Calculated formation energies of crystals of space group P-3m1

Calculations with RPA@r2SCAN in VASP give the formation energies of the 8 crystals of space group P-3m1 listed below. All calculations start from structures that had been relaxed with r2SCAN. The mean atomic mass is not a calculated result. It follows directly from the formula.

```
crystal	mean atomic mass (u)	formation energy (eV/atom)
Al3Cu2	41.61	-0.16
Al3Ru2	56.62	-0.42
SrZn2N2	49.28	-0.43
Hf2GeN4	69.38	-0.76
Ti2VC3	30.45	-0.78
Hf2SiN4	63.01	-0.95
Hf2CN4	60.72	-1.12
Sc2InN3	41.13	-1.34
```

- Of all entries, Al3Cu2 shows the highest formation energy and Sc2InN3 the lowest formation energy.
- Knowing the mean atomic mass of a crystal here says little about its formation energy.
- The mean atomic mass hardly separates Al3Cu2 from Sc2InN3 (41.61 u against 41.13 u). Their formation energies, -0.16 eV/atom and -1.34 eV/atom, differ clearly.
- Among the 5 crystals that contain nitrogen, the mean formation energy is -0.92 eV/atom. The other crystals give a mean of -0.45 eV/atom.
- In the series Hf2CN4 -1.12 eV/atom, Hf2SiN4 -0.95 eV/atom, Hf2GeN4 -0.76 eV/atom, only one element changes, moving down its group, and each step raises the formation energy.